The table lists 10 point defects in crystals that contain caesium together with their substitution energy, maximum atomic spin moment and gap between filled and empty levels. All values were calculated with PBEsol in Quantum ESPRESSO.

| crystal | crystal structure | defect | substitution energy (eV) | max. spin moment of an atom (μB) | gap between filled and empty levels (eV) |
|---|---|---|---|---|---|
| CsLi2Cl3 | Cmcm | Mn-doped, cell of 24 atoms | 4.03 | 3.5 | 0.6 |
| Cs2IF | P4/mbm | S-doped, cell of 32 atoms | 2.59 | 0.8 | 0.6 |
| Cs2YAgCl6 | Fm-3m | Se-doped, cell of 30 atoms | 2.89 | 0.4 | 0.0 |
| CsICl2 | R-3m | Se-doped, cell of 32 atoms | 1.49 | 0.4 | 0.0 |
| CsRbIn2Te4 | C2 | P-doped, cell of 32 atoms | 1.89 | 0.4 | 0.1 |
| CsO | Immm | N-doped, cell of 32 atoms | 2.78 | 0.3 | 0.5 |
| Cs2PdBr4 | P4/mmm | Te-doped, cell of 28 atoms | 2.30 | 0.3 | 0.1 |
| Cs2TiCl6 | Fm-3m | O-doped, cell of 36 atoms | 1.16 | 0.2 | 0.0 |
| CsRbNiF6 | F-43m | Sr-doped, cell of 36 atoms | −3.39 | 0.2 | 0.0 |
| CsAuTe | Pmma | Sb-doped, −2.4% biaxial strain in the (001) plane, cell of 24 atoms | 1.38 | 0.2 | 0.0 |

The substitution energy and the maximum atomic spin moment tend to move together. A crystal with a higher substitution energy usually has a larger maximum atomic spin moment as well. The tendency does not hold everywhere. Take N-doped CsO and Se-doped CsICl2. The substitution energy of N-doped CsO is 2.78 eV and that of Se-doped CsICl2 is 1.49 eV, so N-doped CsO has the higher substitution energy. Even so, the maximum atomic spin moment of N-doped CsO is smaller than that of Se-doped CsICl2, 0.3 μB compared with 0.4 μB. Se-doped Cs2YAgCl6 and S-doped Cs2IF also go against the tendency. With 2.89 eV, the substitution energy of Se-doped Cs2YAgCl6 is higher than the 2.59 eV of S-doped Cs2IF. Its maximum atomic spin moment, however, is smaller, at 0.4 μB compared with 0.8 μB. The defects have no charge. When atoms are added or removed, they are exchanged with the pure elements, and the energies are given on that basis.